Crystals of space group R-3m that contain cobalt: elastic constant C12, longitudinal speed of sound, minimum optical phonon frequency and Poisson's ratio

So we have 15 crystals of space group R-3m that contain cobalt. For each, the table shows the elastic constant C12, longitudinal speed of sound, minimum optical phonon frequency and Poisson's ratio, calculated with PET-OMat-S. The code was UPET 0.3.1.

| crystal | C12 (GPa) | longitudinal speed of sound (km/s) | min. optical phonon at Γ (cm⁻¹) | Poisson's ratio |
|---|---|---|---|---|
| LaCo2Si | 43 | 4.253 | 75.89 | 0.3230 |
| Al4CoNi | 83 | 6.367 | 122.77 | 0.3305 |
| Li2TaCo3O8 | 92 | 5.966 | 91.62 | 0.2916 |
| Al2Co2Cu | 110 | 5.751 | 94.07 | 0.3146 |
| CoCu2Ag | 111 | 4.545 | 59.36 | 0.3497 |
| CoPt3Si8 | 112 | 4.761 | 20.31 | 0.4236 |
| AlCoCu2 | 112 | 5.308 | 88.24 | 0.3481 |
| FeCo2Ni | 114 | 4.971 | 82.85 | 0.3282 |
| CrCo3 | 115 | 5.721 | 104.71 | 0.2577 |
| CoCu4 | 117 | 5.031 | 67.88 | 0.3336 |
| VCoSi4 | 123 | 7.201 | 108.24 | 0.3013 |
| CoNi3 | 133 | 6.009 | 105.45 | 0.2887 |
| Co2NiCu | 140 | 5.705 | 94.54 | 0.3107 |
| CoNiPt2 | 146 | 4.584 | 56.12 | 0.3002 |
| CoNi2Pt | 151 | 5.225 | 73.89 | 0.2998 |

For the minimum optical phonon frequency, the two ends are Al4CoNi at 122.77 cm⁻¹ and CoPt3Si8 at 20.31 cm⁻¹. Put the longitudinal speed of sound next to the minimum optical phonon frequency. Mostly, when one goes up, so does the other. The trend isn't perfect. Compare CoPt3Si8 with LaCo2Si. Longitudinal speed of sound: 4.761 km/s and 4.253 km/s. Minimum optical phonon frequency: 20.31 cm⁻¹ and 75.89 cm⁻¹. So CoPt3Si8 has the higher longitudinal speed of sound, but its minimum optical phonon frequency is lower.